This table holds calculated values, not measured ones: the outward shift of the neighbours, defect formation energy, density of states near the Fermi level and maximum shift of a host atom of 10 zirconium vacancies, obtained with r2SCAN in VASP 6.6.1.

| crystal | crystal structure | defect | mean outward shift of neighbours (Å) | defect formation energy (eV) | DOS within 0.4 eV of the Fermi level (states/eV per atom) | max. shift of a host atom (Å) |
|---|---|---|---|---|---|---|
| ZrZn2 | cubic Laves | Zr vacancy, cell of 23 atoms | 0.0 | 1.6 | 0.74 | 0.227 |
| ZrW2 | cubic Laves | Zr vacancy, cell of 23 atoms | 0.0 | 6.3 | 0.72 | 0.014 |
| ZrRuP | P-62m | Zr vacancy, cell of 26 atoms | 0.0 | 3.0 | 0.44 | 0.388 |
| Zr4O | Pm-3m | Zr vacancy (12-fold site), cell of 39 atoms | 0.0 | 1.3 | 0.78 | 0.046 |
| ZrFe2 | cubic Laves | Zr vacancy, cell of 23 atoms | 0.0 | 2.7 | 0.64 | 0.287 |
| ZrHfC2 | P4/mmm | Zr vacancy, cell of 31 atoms | 0.1 | 9.4 | 0.24 | 0.100 |
| ZrTiN2 | P-6m2 | Zr vacancy, cell of 35 atoms | 0.1 | 3.6 | 0.30 | 0.081 |
| ZrHfN2 | P-6m2 | Zr vacancy, cell of 35 atoms | 0.1 | 3.8 | 0.24 | 0.101 |
| CaLi2ZrAs4 | P4mm | Zr vacancy, cell of 31 atoms | 0.0 | 5.3 | 0.41 | 0.133 |
| Zr2HfTiN4 | P4/mmm | Zr vacancy, cell of 31 atoms | 0.0 | 3.1 | 0.36 | 0.112 |

A higher density of states near the Fermi level usually goes with a lower defect formation energy here. The Zr vacancy in ZrW2 and the Zr vacancy in Zr2HfTiN4 go against this: with 0.72 states/eV per atom against 0.36 states/eV per atom, the Zr vacancy in ZrW2 has the higher density of states near the Fermi level, while its defect formation energy (6.3 eV) is higher than that of the Zr vacancy in Zr2HfTiN4 (3.1 eV). The tendency is likewise broken by the Zr vacancy in CaLi2ZrAs4 and the Zr vacancy in ZrTiN2: the density of states near the Fermi level is higher for the Zr vacancy in CaLi2ZrAs4 (0.41 states/eV per atom) than for the Zr vacancy in ZrTiN2 (0.30 states/eV per atom), but the defect formation energy is higher for the Zr vacancy in CaLi2ZrAs4 (5.3 eV) than for the Zr vacancy in ZrTiN2 (3.6 eV). I find the highest defect formation energy for the Zr vacancy in ZrHfC2, 9.4 eV, and the lowest for the Zr vacancy in Zr4O, 1.3 eV. The defect energies assume that atoms are exchanged with the pure elements, and the defects carry no charge.